Mean nearest-neighbour distance, density of states near the Fermi level and work function of films with (11-20) faces: calculated values

Listed below are 10 films with (11-20) faces together with their mean nearest-neighbour distance, density of states near the Fermi level and work function. These quantities were computed with PBE, and the calculations were run in VASP.

```
crystal          crystal structure                    film  mean nearest-neighbour distance (Å)  DOS within 0.2 eV of the Fermi level (states/eV per atom)  work function (eV)
Ni2PtSi6(11-20)              P-3m1                   7.9 Å                                2.364                                                        0.3                4.70
MgAl(11-20)                      –  9 Å, Mg at the surface                                2.883                                                        0.4                3.55
HfTiC2(11-20)                 R-3m                   4.8 Å                                2.172                                                        0.5                3.78
Pd2BiSb(11-20)               P-6m2                  10.5 Å                                2.726                                                        0.5                4.43
CoIrSi4(11-20)                R-3m                   5.8 Å                                2.311                                                        0.5                4.82
AlCoCu(11-20)                 P3m1                   4.0 Å                                2.423                                                        0.8                4.30
CoPtO2(11-20)                 R-3m                   4.3 Å                                1.888                                                        0.9                4.78
AuPd(11-20)                   R-3m                   8.6 Å                                2.788                                                        1.0                5.06
CoNiCu(11-20)                 P3m1                   5.0 Å                                2.398                                                        1.2                4.41
Ti2Ta(11-20)                     –  9 Å, Ta at the surface                                2.765                                                        1.6                3.80
```

In the present set, the work function offers no clear indication of the mean nearest-neighbour distance. HfTiC2(11-20) and Ti2Ta(11-20) have nearly the same work function, 3.78 eV and 3.80 eV, yet their mean nearest-neighbour distances differ clearly, at 2.172 Å and 2.765 Å. The largest work function in the table belongs to AuPd(11-20), with 5.06 eV. The smallest work function is that of MgAl(11-20), with 3.55 eV.